Crystals of four elements: computed shear modulus, density and Poisson's ratio

We calculated shear modulus, density and Poisson's ratio for 8 crystals of four elements with r2SCAN+rVV10 in the unnamed plane-wave code, and the results are collected in the table below.

| crystal | shear modulus (GPa) | density (g/cm³) | Poisson's ratio |
|---|---|---|---|
| Bi5SbTe3Se3 (P3m1) | 21 | 7.7 | 0.2502 |
| YSc2AlO6 (R3) | 84 | 4.4 | 0.3076 |
| WMoSe2S2 (P3m1) | 39 | 7.2 | 0.2127 |
| Ba2ZrGeO6 (Amm2) | 83 | 6.5 | 0.2354 |
| CrAlCdS4 (Imma) | 36 | 3.9 | 0.3280 |
| MgCdH4O4 (C2/m) | 35 | 3.9 | 0.2521 |
| SrHfAl2O6 (P4/mmm) | 151 | 7.0 | 0.2207 |
| InGe2SbS5 (P3m1) | 19 | 4.5 | 0.2912 |

In most cases a higher Poisson's ratio goes along with a lower density. Compare Bi5SbTe3Se3 with SrHfAl2O6: Bi5SbTe3Se3 has the higher Poisson's ratio, 0.2502 against 0.2207, and still its density is higher, 7.7 g/cm³ against 7.0 g/cm³. The Poisson's ratio hardly differs between Bi5SbTe3Se3 (0.2502) and MgCdH4O4 (0.2521), while the density clearly does (7.7 g/cm³ and 3.9 g/cm³).